Computed density, Debye temperature and elastic constant C12 for crystals that contain tellurium

We calculated the density, Debye temperature and elastic constant C12 of 8 crystals that contain tellurium with HSE06, using VASP 6.6.1, and collected the results in the table below.

| crystal | structure | density (g/cm³) | elastic Debye temperature (K) | C12 (GPa) |
|---|---|---|---|---|
| AlAgTe2 | P-4m2 | 5.3 | 194.42 | 23 |
| AlAgHg2Te4 | I-42m | 6.6 | 166.05 | 35 |
| GaBiTeO6 | P312 | 7.2 | 440.81 | 131 |
| AlCuTe2 | I-42d | 5.2 | 245.17 | 39 |
| MgCdTe2 | P-4m2 | 4.7 | 177.37 | 22 |
| Cd2TeS | I-42d | 5.3 | 189.43 | 42 |
| AlCd2AgTe4 | I-42m | 5.5 | 178.14 | 35 |
| AlAgTe2 | I-42d | 5.3 | 196.81 | 36 |

GaBiTeO6 has the highest elastic constant C12 in the table, at 131 GPa. MgCdTe2 has the lowest elastic constant C12, at 22 GPa. On the whole, the Debye temperature and the elastic constant C12 rise together, though not in every case. AlAgTe2 (I-42d) and Cd2TeS go against this. AlAgTe2 (I-42d) has the higher Debye temperature (196.81 K against 189.43 K), yet its elastic constant C12 is lower (36 GPa against 42 GPa). In the table, 5 crystals contain aluminium. Their mean elastic constant C12 is 34 GPa, compared with 65 GPa for the rest.